Table of volumes per atom: crystals that contain gold

This table holds calculated volumes per atom for 8 crystals that contain gold. The calculations were done in UPET at the PET-MAD-S 1.6 level. The mean atomic mass is given by the formula of each crystal and was not computed.

```
crystal           volume per atom (Å³)  mean atomic mass (u)
InAu2 (Amm2)                      19.7                 169.6
Au4Pb2SbAs3 (Cm)                  26.3                 154.9
AuSn2 (I4/mmm)                    23.5                 144.8
TlAuSe2 (I-4m2)                   25.6                 139.8
AuBr (rock salt)                  24.0                 138.4
AuSn3 (P4/mmm)                    26.3                 138.3
Y3Au3Sb4 (I-43d)                  24.3                 134.5
Al2Au2C3 (R3m)                    13.3                  69.1
```

Knowing the mean atomic mass of a crystal in this table tells little about its volume per atom.